### Calculated elastic constant C33, density and minimum direct gap for crystals that contain strontium

For 7 crystals that contain strontium, we calculated the elastic constant C33, density and minimum direct gap with r2SCAN, using VASP, and collect the results here. The mean atomic mass column is taken from the formulas rather than computed.

```
crystal    structure  mean atomic mass (u)  C33 (GPa)  density (g/cm³)  minimum direct gap (eV)
SrCdO2        P4/mmm                  58.0     218.34             6.34                    0.830
SrGa2P2     P6_3/mmc                  57.8     138.40             4.29                    0.840
SrAlSnH         P3m1                  58.6      58.97             4.34                    1.490
SrAlSiH         P3m1                  35.9      72.11             3.12                    1.497
SrAlGeH         P3m1                  47.1      71.70             4.02                    1.576
Sr2InSbO6     P4/mmm                  50.8     263.83             6.14                    2.237
SrAs2O6        P-31m                  37.1     159.53             4.92                    4.608
```

Looking across the table, density and elastic constant C33 mostly move together, a higher density usually meaning a higher elastic constant C33. SrAlSnH runs against this trend: its density is higher than that of SrAlSiH (4.34 g/cm³ against 3.12 g/cm³), yet its elastic constant C33, at 58.97 GPa, is lower than the 72.11 GPa of SrAlSiH. The highest elastic constant C33 in the table belongs to Sr2InSbO6 (263.83 GPa), the lowest to SrAlSnH (58.97 GPa).

As with all such calculations, it remains open whether all of these crystals can be made. Several exist only on paper.